Computed density and mean nearest-neighbour distance for crystals of space group C2/m

Below are 16 crystals of space group C2/m. The density and mean nearest-neighbour distance shown for them are PBE+D3(BJ) results from VASP 6.6.1. The mean atomic mass is not a calculated result. It follows directly from the formula.

| crystal | density (g/cm³) | mean nearest-neighbour distance (Å) | mean atomic mass (u) |
|---|---|---|---|
| MgZnS10 | 2.6 | 2.1329 | 34 |
| CuSbCl4 | 3.7 | 2.5826 | 55 |
| GaAgCl4 | 3.8 | 2.4300 | 53 |
| Ti2Sn3S10 | 4.1 | 2.4701 | 51 |
| GeSn2Se6 | 5.9 | 2.6508 | 87 |
| NbPtS4 | 6.1 | 2.4254 | 69 |
| ZrTi2SnTe8 | 6.5 | 2.7951 | 111 |
| HfSnSe4 | 6.8 | 2.6882 | 102 |
| HfPtS4 | 6.9 | 2.4406 | 84 |
| Bi4Se3S3 | 7.2 | 2.8127 | 117 |
| HfPt3S8 | 7.3 | 2.4072 | 85 |
| Bi4Te4SeS | 7.8 | 3.0310 | 146 |
| Bi4AsTe4I | 7.8 | 3.0667 | 155 |
| HfPtSe2S2 | 7.8 | 2.4852 | 99 |
| Bi4Se3 | 8.5 | 2.9592 | 153 |
| PtSeS | 9.0 | 2.4336 | 102 |

PtSeS has the highest density here, 9.0 g/cm³. MgZnS10 has the lowest, 2.6 g/cm³. Now compare the mean atomic mass with the density. Crystals whose mean atomic mass is higher mostly have a higher density too. This is a tendency, not a strict rule.

Not every pair follows this. For ZrTi2SnTe8, the mean atomic mass is 111 u, above the 85 u of HfPt3S8. But the density of ZrTi2SnTe8 is 6.5 g/cm³, which is lower than the 7.3 g/cm³ of HfPt3S8. Compare ZrTi2SnTe8 with HfPt3S8. The atoms of ZrTi2SnTe8 weigh more on average. But they have more room each: 28.1 Å³ versus 19.3 Å³. Since density is mass per atom over volume per atom, that volume wins out. So ZrTi2SnTe8 ends up less dense. One more exception involves Bi4Se3S3 and HfPtSe2S2. On mean atomic mass, Bi4Se3S3 is ahead with the higher value: 117 u against 99 u. On density, though, Bi4Se3S3 comes out lower: 7.2 g/cm³ against 7.8 g/cm³. Bi4Se3S3 is the less dense of the two. This is despite its heavier atoms. The whole reason is volume: 26.9 Å³ per atom for Bi4Se3S3, 21.0 Å³ for HfPtSe2S2. Density is mean atomic mass over volume per atom. Group the crystals. The 7 that contain selenium have a mean density of 7.6 g/cm³. The remaining ones have a mean of 5.4 g/cm³. One caveat: these calculations say nothing about whether each crystal can be made. Some are only known on paper.